Below are 10 crystals that contain chlorine with their shear modulus and volume per atom, each calculated in UPET using PET-OMAD-S.

```
crystal      structure  shear modulus (GPa)  volume per atom (Å³)
RbCl         rock salt                    8                  35.0
Ca2SbCl           P3m1                    8                  32.8
Cs2InTlCl6      P4/mmm                    9                  32.0
BaCl2         fluorite                    9                  31.7
K4HCl3           Pm-3m                   10                  29.3
InCl              Cmcm                    8                  27.7
SrCl2         fluorite                   14                  27.5
KAg3Cl4          Pm-3m                   11                  22.2
Pt2NCl           P-4m2                   22                  15.0
Zn2Ge2N3Cl3         R3                   34                  14.4
```

The volume per atom ranges from 14.4 Å³ for Zn2Ge2N3Cl3 to 35.0 Å³ for RbCl. A larger volume per atom mostly comes with a lower shear modulus. Compare Cs2InTlCl6 with InCl: the volume per atom of Cs2InTlCl6 is larger at 32.0 Å³ (against 27.7 Å³), but its shear modulus of 9 GPa is higher than the 8 GPa of InCl.